# Band gap, in-plane Young's modulus and mean nearest-neighbour distance across a set of sheets that contain selenium

For 8 sheets that contain selenium the table gives band gap, in-plane Young's modulus and mean nearest-neighbour distance. The numbers were calculated with PBEsol, run in GPAW 26.7.0.

| crystal | band gap (eV) | in-plane Young's modulus (N/m) | mean nearest-neighbour distance (Å) |
|---|---|---|---|
| Ga6Te5Se | 1.6 | 60.41 | 2.535 |
| Al2Ga2TeSeS2 | 1.3 | 69.00 | 2.412 |
| Al4TeSeS2 | 1.2 | 70.05 | 2.415 |
| Ga6Te3Se2S | 1.1 | 64.52 | 2.486 |
| GaAuTeSe | 0.0 | 47.84 | 2.527 |
| TaAsSe4 | 0.0 | 50.07 | 2.535 |
| VAsSe4 | 0.0 | 61.13 | 2.466 |
| NbAsSe4 | 0.0 | 49.54 | 2.526 |

In-plane Young's modulus and mean nearest-neighbour distance roughly move against each other: where the in-plane Young's modulus is higher, the mean nearest-neighbour distance is mostly smaller. Take Ga6Te5Se and NbAsSe4: the in-plane Young's modulus is higher for Ga6Te5Se (60.41 N/m against 49.54 N/m), but the mean nearest-neighbour distance is larger (2.535 Å against 2.526 Å). Looking at in-plane Young's modulus, the range runs from 47.84 N/m for GaAuTeSe up to 70.05 N/m for Al4TeSeS2. Split the table: the 3 crystals that contain sulfur average 67.86 N/m in in-plane Young's modulus, the remaining ones 53.80 N/m.